**Computed formation energy and mean nearest-neighbour distance of selected crystals that contain indium**

The table lists the formation energy and mean nearest-neighbour distance of 12 crystals that contain indium, calculated with SevenNet-0+D3(BJ) in SevenNet. Values of the mean atomic mass were obtained from the formula, not from the calculations.

| crystal | mean atomic mass (u) | formation energy (eV/atom) | mean nearest-neighbour distance (Å) |
|---|---|---|---|
| ScInSiGeO7 (P1) | 33.9 | −2.4912 | 1.7611 |
| YIn2Cu3O6 (C2/m) | 50.4 | −1.5642 | 1.9319 |
| Al2InN3 (Pm) | 35.1 | −0.9520 | 1.9388 |
| MgIn2O4 (Imma) | 45.4 | −1.9960 | 2.1046 |
| Sc2AlInN4 (I-4m2) | 36.0 | −1.2881 | 2.1284 |
| ZnIn2Se4 (Ama2) | 87.3 | −0.5740 | 2.5386 |
| Ga5InTe6 (Cm) | 102.4 | −0.2979 | 2.5788 |
| GaIn3TeSe3 (Cm) | 97.3 | −0.4554 | 2.6116 |
| In8TeSe4S3 (P3m1) | 91.1 | −0.4934 | 2.6366 |
| In4TeSeS2 (P3m1) | 91.2 | −0.4648 | 2.6402 |
| In4TeSe2S (P3m1) | 97.1 | −0.4459 | 2.6730 |
| In2HgTe4 (I-4) | 134.4 | −0.2574 | 2.8278 |

With −0.2574 eV/atom, the formation energy of In2HgTe4 is the highest in the set. With −2.4912 eV/atom, that of ScInSiGeO7 is the lowest. For most pairs of crystals in the table, the one with the higher formation energy also has the higher mean atomic mass. Al2InN3 and YIn2Cu3O6 do not follow this trend. Al2InN3 has the higher formation energy (−0.9520 eV/atom against −1.5642 eV/atom), but its mean atomic mass is lower (35.1 u against 50.4 u). Averaged over the 3 crystals that contain oxygen, the formation energy is −2.0171 eV/atom, while the other crystals give a mean of −0.5810 eV/atom.